For this report, 8 films with (100) faces were studied. Their surface energy, density of states near the Fermi level and work function, as calculated with r2SCAN in VASP 6.6.1, are shown in the table.

```
crystal        crystal structure    film  surface energy (J/m²)  DOS within 0.2 eV of the Fermi level (states/eV per atom)  work function (eV)
Cd2TeSe(100)              P4/nmm   6.2 Å                   0.55                                                       0.29               4.910
GaNiIrBi(100)             Pmn2_1   7.8 Å                   0.96                                                       0.51               4.330
Ti3CN2(100)                 C2/m   9.0 Å                   3.52                                                       0.41               3.585
TaPd8(100)                I4/mmm   8.2 Å                   1.94                                                       0.96               4.703
VWN2(100)                   Imm2   7.0 Å                   2.83                                                       0.51               4.642
Zr2WSi2(100)              P4/mbm  13.3 Å                   2.64                                                       0.65               3.910
Hf2Si(100)                I4/mcm   6.5 Å                   2.79                                                       0.73               2.891
ScPd7As2(100)             I4/mmm   8.0 Å                   1.31                                                       0.42               4.477
```

For this set of crystals, the work function does not follow the density of states near the Fermi level in any obvious way. Looking at the density of states near the Fermi level, the two ends of the range are TaPd8(100) with 0.96 states/eV per atom and Cd2TeSe(100) with 0.29 states/eV per atom.